**Results for crystals of space group C2/m: minimum direct gap and refractive index**

For 9 crystals of space group C2/m, minimum direct gap and refractive index were calculated with PBEsol in the unnamed plane-wave code. The table sums up what came out.

| crystal | minimum direct gap (eV) | long-wavelength refractive index |
|---|---|---|
| InAlN2 | 1.7 | 2.726 |
| Sc3GaIn2N6 | 2.1 | 3.018 |
| MgV2O6 | 2.7 | 2.024 |
| WPb2O5 | 3.1 | 2.134 |
| Ba2LaNbO6 | 3.3 | 2.222 |
| YNbO4 | 3.9 | 2.077 |
| MgNb2O6 | 3.9 | 2.114 |
| Na2CO3 | 4.0 | 1.543 |
| MgTa2O6 | 4.5 | 2.040 |

In most cases a larger minimum direct gap goes along with a lower refractive index. MgNb2O6 goes against this: its minimum direct gap is larger than that of MgV2O6 (3.9 eV against 2.7 eV), yet its refractive index is higher (2.114 against 2.024). Of all the crystals listed, MgTa2O6 has the largest minimum direct gap (4.5 eV) and InAlN2 the smallest (1.7 eV). For MgV2O6 2.7 eV, MgNb2O6 3.9 eV, MgTa2O6 4.5 eV, with one element stepping down the periodic table, the minimum direct gap goes up at every step.